The table lists the density and bulk modulus of 7 crystals that contain scandium, calculated with MACE-MPA-0 in MACE.

```
crystal            density (g/cm³)  bulk modulus (GPa)
ScGaB2N4 (Amm2)                4.4                 224
Sc2Hf3C4N (R3m)                9.1                 216
ScAl6GaN8 (F-43m)              3.6                 177
ScNbSi2 (Pmc2_1)               4.9                 153
ScInSi2O7 (C2)                 4.1                 150
Sc3PO7 (R3m)                   3.1                 112
MgSc (CsCl type)               2.5                  50
```

The density and the bulk modulus broadly move together: crystals with a higher density generally have a higher bulk modulus. Compare Sc2Hf3C4N with ScGaB2N4: the density is 9.1 g/cm³ against 4.4 g/cm³, so higher for Sc2Hf3C4N, while the bulk modulus of Sc2Hf3C4N is lower, 216 GPa against 224 GPa. The mean density is 5.7 g/cm³ over the 3 crystals that contain nitrogen and 3.6 g/cm³ over the remainder. The density of Sc2Hf3C4N is the highest in the table, at 9.1 g/cm³, and that of MgSc the lowest, at 2.5 g/cm³.